Band gaps of crystals that contain sulfur

We calculate the band gaps of 11 crystals that contain sulfur with GLLB-SC, using GPAW 26.7.0, and collect the results in the table below. The crystal structures used here are relaxed beforehand with PBEsol. Unlike the other values, the mean atomic mass follows directly from the formula.

| crystal | structure | band gap (eV) | mean atomic mass (u) |
|---|---|---|---|
| Pb2SeS | C2/m | 0.8 | 131.4 |
| Pb6Te2SeS3 | C2/m | 1.0 | 139.5 |
| Pb4Te3S | Pm | 1.0 | 155.5 |
| Zn3CdTe2S2 | Amm2 | 1.3 | 78.5 |
| Zn6Te4SeS | C2 | 1.9 | 84.5 |
| AgHS | Pmc2_1 | 2.1 | 47.0 |
| LiAgP2S6 | C2 | 2.5 | 36.9 |
| MgZr2PbS6 | Pmm2 | 2.7 | 60.6 |
| LiYS2 | R-3m | 3.6 | 40.0 |
| BaZnSO | Cmcm | 4.3 | 62.7 |
| ZnBeS2 | R3m | 4.7 | 34.6 |

The table places ZnBeS2 at one end of the band gap range, with 4.7 eV, and Pb2SeS at the other, with 0.8 eV. The table shows a tendency for mean atomic mass to fall where band gap rises. The tendency does not hold for BaZnSO and LiAgP2S6. With 4.3 eV against 2.5 eV, BaZnSO has the larger band gap, yet its mean atomic mass (62.7 u) is higher than that of LiAgP2S6 (36.9 u). On average, the band gap comes to 1.3 eV for the 4 crystals that contain tellurium and to 3.0 eV for the rest.